**The band gap and effective electron mass of crystals that contain oxygen, as calculated**

Listed below are 10 crystals that contain oxygen with their band gap and effective electron mass. All values were calculated with r2SCAN in the unnamed plane-wave code.

```json
[
  {"crystal": "Ta2NbPO10 (Pm)", "band gap (eV)": 2.14, "electron mass (mₑ)": 0.9},
  {"crystal": "ScGaAs2O8 (P-4)", "band gap (eV)": 4.82, "electron mass (mₑ)": 0.7},
  {"crystal": "La3LuO6 (Cm)", "band gap (eV)": 4.29, "electron mass (mₑ)": 1.6},
  {"crystal": "SiSnN2O (Cc)", "band gap (eV)": 2.83, "electron mass (mₑ)": 0.4},
  {"crystal": "Sb2O5 (P2_1/c)", "band gap (eV)": 1.04, "electron mass (mₑ)": 0.2},
  {"crystal": "TiO2 (P3_221)", "band gap (eV)": 3.90, "electron mass (mₑ)": 1.2},
  {"crystal": "LiZr2BiO6 (P4/mmm)", "band gap (eV)": 2.33, "electron mass (mₑ)": 0.5},
  {"crystal": "Al2Cd3SnO8 (Cm)", "band gap (eV)": 1.40, "electron mass (mₑ)": 0.3},
  {"crystal": "La2Lu2Y2O9 (P3m1)", "band gap (eV)": 4.04, "electron mass (mₑ)": 1.9},
  {"crystal": "SrSn2PbO6 (I-42m)", "band gap (eV)": 2.22, "electron mass (mₑ)": 0.4}
]
```

Where the effective electron mass is larger, the band gap is mostly larger too. Against this tendency, Ta2NbPO10 has a larger effective electron mass than SiSnN2O (0.9 mₑ against 0.4 mₑ) and still a smaller band gap (2.14 eV against 2.83 eV). Another case of this kind is given by TiO2 and ScGaAs2O8. The effective electron mass of TiO2 is larger, at 1.2 mₑ against 0.7 mₑ, but the band gap of TiO2 is smaller, with 3.90 eV compared with 4.82 eV for ScGaAs2O8. Of all crystals listed, ScGaAs2O8 has the largest band gap, at 4.82 eV, and Sb2O5 the smallest, at 1.04 eV.